Point defects in crystals that contain antimony: distance to the site's neighbours and substitution energy

Calculations with PET-OMat-S in UPET 0.3.1 gave the distance to the site's neighbours and substitution energy of 19 point defects in crystals that contain antimony, which are listed in the table.

\begin{tabular}{lrrrr}
\hline
crystal & crystal structure & defect & mean distance to neighbours (Å) & substitution energy (eV) \\
\hline
GaSb & I-4m2 & Te-doped, +3\% biaxial strain in the (001) plane, cell of 32 atoms & 2.810 & -0.1 \\
KCdSb & P4/nmm & Te-doped, cell of 24 atoms & 3.198 & -0.7 \\
BiSb3Te6 & – & As-doped, sheet, cell of 20 atoms & 2.791 & 0.8 \\
CdSnSbP & R3m & S-doped, cell of 28 atoms & 2.697 & -0.8 \\
AlGa5Sb6 & P3m1 & Si-doped, cell of 36 atoms & 2.655 & 1.0 \\
Al2Ga2SbAs3 & Pmm2 & Se-doped, cell of 32 atoms & 2.605 & -0.9 \\
TiSb2 & I4/mcm & Cd-doped, cell of 24 atoms & 3.013 & 0.9 \\
K5CuSb2 & R-3m & S-doped, +1.2\% biaxial strain in the (0001) plane, cell of 32 atoms & 2.201 & -0.9 \\
In4SbP3 & P-43m & S-doped, cell of 32 atoms & 2.722 & -0.5 \\
Ga6SbAs5 & P31m & Cd-doped, cell of 36 atoms & 2.632 & 0.6 \\
Al2SbAs & Cm & Se-doped, cell of 24 atoms & 2.648 & 0.0 \\
Ag3SbS3 & R3c & As-doped, cell of 42 atoms & 2.315 & 0.3 \\
Bi2Sb2Te5Se & – & Cd-doped, sheet, cell of 20 atoms & 3.133 & -0.1 \\
Mg2CuAgSb2 & R3m & Zn-doped, cell of 24 atoms & 2.828 & 0.6 \\
In4SbAsP2 & Cm & Sn-doped, cell of 32 atoms & 2.809 & 0.7 \\
SnBiSbTe4 & – & Al-doped, sheet, cell of 28 atoms & 2.946 & 0.2 \\
GeSb2Te4 & R-3m & Br-doped, cell of 28 atoms & 3.305 & -0.3 \\
In2SbAs & R3m & Sn-doped, cell of 28 atoms & 2.805 & 0.7 \\
Ir2SbAsS2 & P2\_1 & Si-doped, cell of 24 atoms & 2.404 & -0.3 \\
\hline
\end{tabular}

At the two ends of the range of distance to the site's neighbours stood Br-doped GeSb2Te4 with 3.305 Å and S-doped K5CuSb2 with 2.201 Å. In this set, the distance to the site's neighbours did not follow the substitution energy in any clear way. The 4 crystals that contain tellurium averaged 3.044 Å in distance to the site's neighbours, while all other crystals averaged 2.689 Å.